## Table of minimum direct gap and effective electron mass for crystals of space group R3 that contain oxygen

For each of 8 crystals of space group R3 that contain oxygen, the minimum direct gap and effective electron mass were calculated with LDA using VASP and are given in the table below. The crystal structures were relaxed beforehand with a different method, r2SCAN.

\begin{tabular}{lrr}
\hline
crystal & minimum direct gap (eV) & electron mass (mₑ) \\
\hline
Hf2InCuO6 & 1.3 & 0.47 \\
Mg2SiGeO6 & 5.0 & 0.41 \\
HfZn2SiO6 & 3.4 & 0.37 \\
InCuSi2O6 & 0.6 & 0.36 \\
ScIn3O6 & 2.2 & 0.27 \\
Zn2SiSnO6 & 2.2 & 0.26 \\
Cd2SiGeO6 & 2.2 & 0.25 \\
AlIn3O6 & 1.9 & 0.21 \\
\hline
\end{tabular}

The effective electron mass ranges from 0.21 mₑ for AlIn3O6 to 0.47 mₑ for Hf2InCuO6. No clear relation between the minimum direct gap and the effective electron mass is apparent in these data.

Calculations of this kind say nothing about whether each crystal can be made, and some of these crystals exist only on paper.